For 10 crystals of space group Imma, the following table gives the transverse speed of sound and longitudinal speed of sound as calculated with MACE-MPA-0 in MACE 0.3.16.

| crystal | transverse speed of sound (km/s) | longitudinal speed of sound (km/s) |
|---|---|---|
| YNiCu | 2.133 | 4.39 |
| HfVMn | 2.521 | 5.17 |
| TaAl4W | 2.508 | 5.22 |
| Sr2ZrHfP4 | 3.074 | 5.29 |
| ZrVMn | 2.589 | 5.77 |
| Hf2SiN4 | 3.243 | 6.09 |
| MgZnSiS4 | 2.984 | 6.10 |
| MgGaInO4 | 3.478 | 6.52 |
| TiVMn | 3.267 | 6.63 |
| YAlO3 | 3.963 | 7.43 |

Of all the crystals in the table, YAlO3 has the highest transverse speed of sound at 3.963 km/s, while YNiCu has the lowest transverse speed of sound at 2.133 km/s. The longitudinal speed of sound and the transverse speed of sound mostly go up together in this table: a higher longitudinal speed of sound usually comes with a higher transverse speed of sound. Not every crystal fits, though. TaAl4W has a higher longitudinal speed of sound than HfVMn (5.22 km/s against 5.17 km/s), yet a lower transverse speed of sound (2.508 km/s against 2.521 km/s).